For 14 crystals that contain barium, volume per atom and density were calculated with CHGNet 0.3.0, using the chgnet package. Unlike the other columns, mean atomic mass needs no calculation beyond the formula. These results say nothing about whether every listed crystal can be made, and some have never existed outside of paper.

| crystal | structure | mean atomic mass (u) | volume per atom (Å³) | density (g/cm³) |
|---|---|---|---|---|
| BaSrTi2O6 | Pmm2 | 42 | 12.93 | 5.35 |
| BaSrMn2O6 | P-6m2 | 43 | 13.68 | 5.23 |
| BaNaNbBiO6 | F-43m | 56 | 15.30 | 6.06 |
| Ba3SrNb2O9 | P6_3/mmc | 55 | 17.28 | 5.31 |
| BaO2 | I4/mmm | 56 | 17.38 | 5.39 |
| BaZrO3 | I4/m | 55 | 18.12 | 5.07 |
| Ba2CuAg3O4 | C2/m | 73 | 18.99 | 6.35 |
| BaCu2S2 | I4/mmm | 66 | 19.41 | 5.62 |
| BaPd5 | P6/mmm | 112 | 20.10 | 9.22 |
| BaCu2Se2 | I4/mmm | 84 | 21.86 | 6.42 |
| BaAg5 | P6/mmm | 113 | 23.65 | 7.92 |
| Ba2ZrVS6 | P-3m1 | 61 | 24.98 | 4.05 |
| BaMnSbF | P4/nmm | 83 | 25.96 | 5.33 |
| BaCd | CsCl type | 125 | 39.66 | 5.23 |

The volume per atom is largest for BaCd, at 39.66 Å³, and smallest for BaSrTi2O6, at 12.93 Å³. The volume per atom and the mean atomic mass tend to rise together: a larger volume per atom mostly comes with a higher mean atomic mass.

Compare Ba2ZrVS6 and BaPd5: the volume per atom is larger for Ba2ZrVS6 (24.98 Å³, against 20.10 Å³), but the mean atomic mass is lower (61 u, against 112 u). Averaged over the 7 crystals that contain oxygen, the volume per atom is 16.24 Å³. The remaining crystals average 25.09 Å³.